**Defect formation energy and maximum gap near the Fermi level of point defects in crystals that contain gallium**

In the table below, 12 point defects in crystals that contain gallium are listed together with their defect formation energy and maximum gap near the Fermi level, which were calculated with PBE using VASP 6.6.1.

```
crystal     crystal structure                                                               defect  defect formation energy (eV)  max. gap near the Fermi level (eV)
GaAl3As4                   Pm                                     O interstitial, cell of 33 atoms                         -1.57                                 1.1
Ga6AsP5                  Pmm2                     As-on-P antisite (site 2 of 3), cell of 24 atoms                          0.21                                 1.2
Al5Ga3As8                P3m1                    Ga-on-Al antisite (site 5 of 5), cell of 48 atoms                          0.30                                 0.8
Al3GaSb2P2              P-4m2                                         Ga vacancy, cell of 31 atoms                          1.60                                 0.3
GaAlN2                   P3m1                    Ga-on-Al antisite (site 1 of 3), cell of 48 atoms                          1.89                                 2.4
AlGa2As2P                Imm2                                   P-on-Ga antisite, cell of 30 atoms                          2.44                                 0.5
ScGaN2                   R-3m  N vacancy, +1% biaxial strain in the (0001) plane, cell of 27 atoms                          3.10                                 0.9
Al2GaAs2P                P3m1                                         Ga vacancy, cell of 23 atoms                          3.34                                 1.1
AlGa4As5                   Cm                           Ga vacancy (site 1 of 4), cell of 29 atoms                          3.41                                 0.5
AlGa2InO6                  Cm                           O vacancy (next to 1 Ga), cell of 29 atoms                          3.57                                 2.2
GaAlAs2                   R3m                 As vacancy (next to 3 Al and 1 Ga), cell of 27 atoms                          3.92                                 0.6
Al2GaInO6               P-3m1                           O vacancy (next to 3 Al), cell of 29 atoms                          6.12                                 1.3
```

The defect formation energy ranges from -1.57 eV for the O interstitial in GaAl3As4 to 6.12 eV for the O vacancy in Al2GaInO6. The values of the maximum gap near the Fermi level and of the defect formation energy show no evident relation to each other in this table.

All defects were treated as neutral. Their energies are given for atoms exchanged with the pure elements.